# Computed formation energy, mean nearest-neighbour distance and band gap across crystals of space group Imm2 that contain sulfur

The formation energy, mean nearest-neighbour distance and band gap of 9 crystals of space group Imm2 that contain sulfur were computed in VASP at the r2SCAN+D3(BJ) level and are listed here. No calculation enters the mean atomic mass, which the formula alone fixes.

```
crystal    formation energy (eV/atom)  mean nearest-neighbour distance (Å)  mean atomic mass (u)  band gap (eV)
WSeS                          −0.7968                                 2.44                    98           1.07
WMo3Te2S6                     −0.8211                                 2.45                    77           0.42
NbW3S8                        −1.0467                                 2.41                    75           0.00
WMo3Se2S6                     −0.9484                                 2.42                    68           0.80
As4TeSeS4                     −0.0236                                 2.33                    63           1.73
ReMo3S8                       −0.8943                                 2.39                    61           0.00
VReMo2S8                      −1.0107                                 2.37                    57           0.63
VWMo2S8                       −1.0345                                 2.38                    57           0.00
NbMo3S8                       −1.1004                                 2.41                    53           0.00
```

Averaged over the 3 crystals that contain selenium, the band gap is 1.20 eV, against 0.17 eV for the rest. Where the formation energy is higher, the band gap is usually larger too. The tendency fails for WMo3Te2S6 and WMo3Se2S6. Although WMo3Te2S6 has the higher formation energy, −0.8211 eV/atom against −0.9484 eV/atom, its band gap of 0.42 eV is smaller than the 0.80 eV of WMo3Se2S6. Whether every one of these crystals can be made is not settled by such calculations. Some are known only on paper.